### Calculated minimum direct gaps for crystals that contain indium

Here we turn to 10 crystals that contain indium. Their minimum direct gaps, as calculated with r2SCAN in GPAW, are listed in the table that follows. Before these calculations were made, the crystal structures had been relaxed with a different method, LDA. Unlike the other columns, the mean atomic mass is not calculated but simply read off from the formula.

| crystal | structure | mean atomic mass (u) | minimum direct gap (eV) |
|---|---|---|---|
| InTlTe2 | I4/mcm | 143.6 | 0.603 |
| GaIn3Sb4 | P-43m | 112.7 | 0.300 |
| In3AsP2 | P3m1 | 80.2 | 0.814 |
| Al2In2SbAs3 | Pm | 78.8 | 0.976 |
| GaIn5P6 | Pm | 69.1 | 1.225 |
| Ga5InAs3P3 | P3m1 | 65.1 | 0.684 |
| ScInO3 | P6_3/mmc | 41.6 | 3.167 |
| AlGa2InO6 | R3 | 37.7 | 3.825 |
| ScAl2InN4 | P3m1 | 33.7 | 2.057 |
| Al2GaInO6 | R3 | 33.5 | 4.059 |

The table suggests that the mean atomic mass generally runs against the minimum direct gap: crystals whose minimum direct gap is larger mostly have a mean atomic mass that is lower. The tendency does not hold for Al2In2SbAs3 and Ga5InAs3P3. With a larger minimum direct gap (0.976 eV against 0.684 eV), Al2In2SbAs3 still has a higher mean atomic mass (78.8 u against 65.1 u). The 3 crystals that contain oxygen have a mean minimum direct gap of 3.684 eV, while the remaining ones average 0.951 eV.